Using AM05 in VASP 6.6.1, I worked out the maximum gap near the Fermi level and maximum atomic spin moment for 6 point defects in crystals that contain barium, and these calculated values make up the table below. The geometries come from an earlier relaxation with r2SCAN.

```
crystal     crystal structure                                      defect  max. gap near the Fermi level (eV)  max. spin moment of an atom (μB)
BaCl2                fluorite                   Y-doped, cell of 24 atoms                                5.00                             0.623
BaSnP2O8                 C2/m                                      25% Si                                3.83                             0.422
Ba3Nb2O8                 R-3m                  Sn-doped, cell of 26 atoms                                3.71                             0.223
BaAl2O4                P6_322                   P-doped, cell of 42 atoms                                2.93                             0.317
BaZr2SnO6                Pmm2                  Bi-doped, cell of 40 atoms                                2.08                             0.433
BaSr2Ti3O9              P-3m1  Ti vacancy (site 1 of 2), cell of 29 atoms                                1.32                             0.544
```

Knowing the maximum gap near the Fermi level of a crystal in this table does not say much about its maximum atomic spin moment. Y-doped BaCl2 comes out with the largest maximum atomic spin moment in the table, 0.623 μB, whilst Sn-doped Ba3Nb2O8 has the smallest maximum atomic spin moment, 0.223 μB.